Calculations with r2SCAN in the unnamed plane-wave code gave shear modulus, Debye temperature and band gap for 11 crystals of space group I-4m2, as tabulated below.

```
crystal     shear modulus (GPa)  elastic Debye temperature (K)  band gap (eV)
AlGa2N3                   118.3                         706.77            2.9
AlGa2Sb3                   33.9                         277.89            0.8
Li2ScInO4                  67.9                         574.15            3.7
PdSiGe                      6.8                         132.96            0.0
LuNbGe2O8                  88.8                         546.36            3.2
AlGa2P3                    55.5                         479.87            1.9
Ta2Mo2CN                  155.2                         497.94            0.0
AlGa2As3                   46.7                         364.96            1.4
VMoC                      117.7                         578.58            0.0
LaNbSiGeO8                 72.7                         541.44            2.8
SrTiNiAs2                  30.0                         282.12            0.0
```

The highest shear modulus in the table belongs to Ta2Mo2CN at 155.2 GPa, the lowest to PdSiGe at 6.8 GPa. Debye temperature and shear modulus tend to rise together: where Debye temperature is higher, shear modulus is usually higher. Compare Li2ScInO4 and Ta2Mo2CN: Li2ScInO4 has the higher Debye temperature (574.15 K, 497.94 K), yet its shear modulus of 67.9 GPa is lower than that of Ta2Mo2CN, 155.2 GPa.